# Table of density, formation energy and volume per atom for crystals of space group Pm that contain nitrogen

The table lists the calculated density, formation energy and volume per atom of 21 crystals of space group Pm that contain nitrogen. All values were obtained with PBEsol in VASP.

```json
[
  {"crystal": "TiSi5N8", "density (g/cm³)": 3.2, "formation energy (eV/atom)": -1.2396, "volume per atom (Å³)": 11.0},
  {"crystal": "Al4Ga4SbN7", "density (g/cm³)": 4.9, "formation energy (eV/atom)": -0.7538, "volume per atom (Å³)": 12.9},
  {"crystal": "Ge5SnN8", "density (g/cm³)": 5.4, "formation energy (eV/atom)": -0.1052, "volume per atom (Å³)": 13.0},
  {"crystal": "Sc3GaIn2N6", "density (g/cm³)": 6.3, "formation energy (eV/atom)": -0.9703, "volume per atom (Å³)": 11.4},
  {"crystal": "AlGa2AsN2", "density (g/cm³)": 4.9, "formation energy (eV/atom)": -0.4090, "volume per atom (Å³)": 15.1},
  {"crystal": "Zr2Hf2Nb2C3N3", "density (g/cm³)": 9.6, "formation energy (eV/atom)": -1.3754, "volume per atom (Å³)": 11.6},
  {"crystal": "Al6As4PN", "density (g/cm³)": 3.5, "formation energy (eV/atom)": -0.4924, "volume per atom (Å³)": 19.9},
  {"crystal": "HfMoN", "density (g/cm³)": 12.0, "formation energy (eV/atom)": -0.9767, "volume per atom (Å³)": 13.3},
  {"crystal": "Ti4Ru2C3N3", "density (g/cm³)": 6.7, "formation energy (eV/atom)": -0.7132, "volume per atom (Å³)": 9.7},
  {"crystal": "V3Ga3N8", "density (g/cm³)": 4.5, "formation energy (eV/atom)": -0.5637, "volume per atom (Å³)": 12.4},
  {"crystal": "SiGeSn4N8", "density (g/cm³)": 5.5, "formation energy (eV/atom)": -0.0601, "volume per atom (Å³)": 14.7},
  {"crystal": "HfGeSn4N8", "density (g/cm³)": 6.3, "formation energy (eV/atom)": -0.1382, "volume per atom (Å³)": 15.8},
  {"crystal": "BaSnC2S2N2Cl2", "density (g/cm³)": 3.5, "formation energy (eV/atom)": -0.6572, "volume per atom (Å³)": 21.3},
  {"crystal": "AlIn3PN3", "density (g/cm³)": 5.7, "formation energy (eV/atom)": -0.1855, "volume per atom (Å³)": 16.1},
  {"crystal": "Cs2Rb2IN", "density (g/cm³)": 3.0, "formation energy (eV/atom)": -0.2102, "volume per atom (Å³)": 52.7},
  {"crystal": "AlGa3PN3", "density (g/cm³)": 4.9, "formation energy (eV/atom)": -0.5178, "volume per atom (Å³)": 13.2},
  {"crystal": "Ga3In3As4N2", "density (g/cm³)": 5.9, "formation energy (eV/atom)": -0.0947, "volume per atom (Å³)": 20.6},
  {"crystal": "B8PN7", "density (g/cm³)": 3.4, "formation energy (eV/atom)": -0.9919, "volume per atom (Å³)": 6.5},
  {"crystal": "Al4AsPN2", "density (g/cm³)": 3.3, "formation energy (eV/atom)": -0.6222, "volume per atom (Å³)": 15.4},
  {"crystal": "ScAl3B4N8", "density (g/cm³)": 3.4, "formation energy (eV/atom)": -1.0900, "volume per atom (Å³)": 8.7},
  {"crystal": "GaIn2N3", "density (g/cm³)": 6.7, "formation energy (eV/atom)": -0.1743, "volume per atom (Å³)": 14.0}
]
```

Of all entries, Cs2Rb2IN has the largest volume per atom (52.7 Å³) and B8PN7 the smallest volume per atom (6.5 Å³). As a tendency, the crystals with the larger volumes per atom also have the higher formation energies. Compared with Ge5SnN8, BaSnC2S2N2Cl2 has a larger volume per atom (21.3 Å³ against 13.0 Å³) but a formation energy that is lower (-0.6572 eV/atom against -0.1052 eV/atom). This pair runs against the tendency. A similar volume per atom does not imply a similar formation energy: Al4Ga4SbN7 has 12.9 Å³ and -0.7538 eV/atom, Ge5SnN8 has 13.0 Å³ and -0.1052 eV/atom.